Listed here are 8 crystals of four elements with their net spin moment per atom, density of states near the Fermi level and degree of spin polarisation near the Fermi level. The values come from calculations with MS2, run in VASP 6.6.1. The crystal structures had been relaxed with r2SCAN before these calculations.

```
crystal      structure  net moment per atom (μB)  DOS within 0.2 eV of the Fermi level (states/eV per atom)  degree of spin polarisation (%)
Ba2MnMoO6        Fm-3m                     0.100                                                        0.4                              100
Ti2FeCoSb2         R3m                     0.168                                                        0.4                               96
Sr2HfRuO6         C2/m                     0.200                                                        0.2                              100
Sr2TiRuO6       P4/mmm                     0.201                                                        0.2                               63
Ba2CoMoO6        Fm-3m                     0.300                                                        0.5                              100
Nb2VCN2           I4mm                     0.304                                                        0.4                               29
CaFeSbF         P4/nmm                     0.643                                                        0.4                                6
V3Pd3Pt2Ge2       P3m1                     0.674                                                        0.7                               10
```

The net spin moment per atom ranges from 0.100 μB for Ba2MnMoO6 to 0.674 μB for V3Pd3Pt2Ge2. The degree of spin polarisation near the Fermi level and the net spin moment per atom mostly move in opposite directions in this table. Ba2CoMoO6 runs against this tendency: its degree of spin polarisation near the Fermi level of 100 % is higher than that of Ti2FeCoSb2 (96 %), yet its net spin moment per atom, 0.300 μB, is larger than the 0.168 μB of Ti2FeCoSb2. The 4 crystals that contain oxygen have a mean net spin moment per atom of 0.200 μB. The others average 0.447 μB.